The table lists the basal-plane product of resistivity and mean free path, elastic constant C44 and Drude plasma energy of 8 crystals of space group P4/mmm, calculated with PBEsol in VASP 6.6.1.

| crystal | basal-plane product of resistivity and mean free path (×10⁻¹⁶ Ω m²) | C44 (GPa) | Drude plasma energy (eV) |
|---|---|---|---|
| Sc3AlCu2 | 12.10 | 66 | 3.776 |
| Ti3Cu2W | 7.46 | 72 | 4.143 |
| Ti3Ru2W | 7.79 | 94 | 5.800 |
| Al3Cu2Rh | 10.74 | 101 | 5.768 |
| NbRh | 5.68 | 119 | 7.734 |
| TaAl3Ni2 | 13.01 | 129 | 4.775 |
| Nb2CN | 5.83 | 146 | 8.499 |
| TaCo2Ag | 34.32 | 150 | 2.675 |

No clear relation between elastic constant C44 and Drude plasma energy is evident in this table. Separating the table into the 3 crystals that contain copper and the rest gives mean values of elastic constant C44 of 80 GPa and 128 GPa, respectively.